## Crystals that contain mercury: calculated transverse speed of sound and volume per atom

For 10 crystals that contain mercury, the transverse speed of sound and volume per atom were computed with LDA. The program used was SIESTA. The table summarises the results.

| crystal | structure | transverse speed of sound (km/s) | volume per atom (Å³) |
|---|---|---|---|
| Hg2TeS | P3m1 | 1.158 | 28.99 |
| Hg2SeS | P-4m2 | 1.202 | 26.91 |
| Hg6TeS5 | P31m | 1.245 | 26.19 |
| CdHgSeS | I-4m2 | 1.423 | 26.43 |
| HgS | wurtzite | 1.457 | 24.23 |
| Cd2HgSeS2 | P3m1 | 1.505 | 25.35 |
| MgHg2S3 | P3m1 | 1.601 | 24.19 |
| HgCdTe2 | P4/mmm | 1.728 | 26.67 |
| MgCdHgS3 | P3m1 | 1.776 | 23.73 |
| Zn2HgS3 | R3m | 2.098 | 20.94 |

The transverse speed of sound ranges from 1.158 km/s for Hg2TeS to 2.098 km/s for Zn2HgS3. There is a general tendency for the volume per atom to be smaller where the transverse speed of sound is higher. The tendency does not hold for every pair. Compare HgCdTe2 and HgS: HgCdTe2 has the higher transverse speed of sound (1.728 km/s against 1.457 km/s), while its volume per atom is larger (26.67 Å³ against 24.23 Å³). Whether all of these crystals can be made is a question that calculations of this kind do not answer. Some of them exist only on paper.